The following table presents the maximum shift of a host atom and outward shift of the neighbours of 10 tantalum vacancies, as calculated with PBEsol using VASP.

| crystal | crystal structure | defect | max. shift of a host atom (Å) | mean outward shift of neighbours (Å) |
|---|---|---|---|---|
| Ta6CN2 | P312 | Ta vacancy, cell of 26 atoms | 0.16 | 0.013 |
| Ta3Nb | Fm-3m | Ta vacancy (next to 8 Ta), cell of 31 atoms | 0.13 | -0.133 |
| TaSiC2 | P6_3mc | Ta vacancy, cell of 31 atoms | 0.10 | 0.073 |
| TaVN | P4/nmm | Ta vacancy, cell of 23 atoms | 0.15 | 0.053 |
| LiTaO3 | R-3 | Ta vacancy, cell of 39 atoms | 0.56 | 0.304 |
| KLiTa2O6 | C2 | Ta vacancy (site 1 of 2), cell of 29 atoms | 1.16 | -0.030 |
| TaC | rock salt | Ta vacancy, cell of 31 atoms | 0.06 | 0.014 |
| TaRuWMo | F-43m | Ta vacancy, cell of 31 atoms | 0.07 | -0.027 |
| TaNbO5 | P2/m | Ta vacancy, cell of 27 atoms | 0.64 | 0.144 |
| ZrTaC2 | R-3m | Ta vacancy, cell of 27 atoms | 0.11 | 0.105 |

The outward shift of the neighbours ranges from -0.133 Å for the Ta vacancy in Ta3Nb to 0.304 Å for the Ta vacancy in LiTaO3. In the present set, the maximum shift of a host atom offers no clear indication of the outward shift of the neighbours. A comparison of averages gives a mean outward shift of the neighbours of 0.139 Å for the 3 crystals that contain oxygen, against 0.014 Å for all other entries.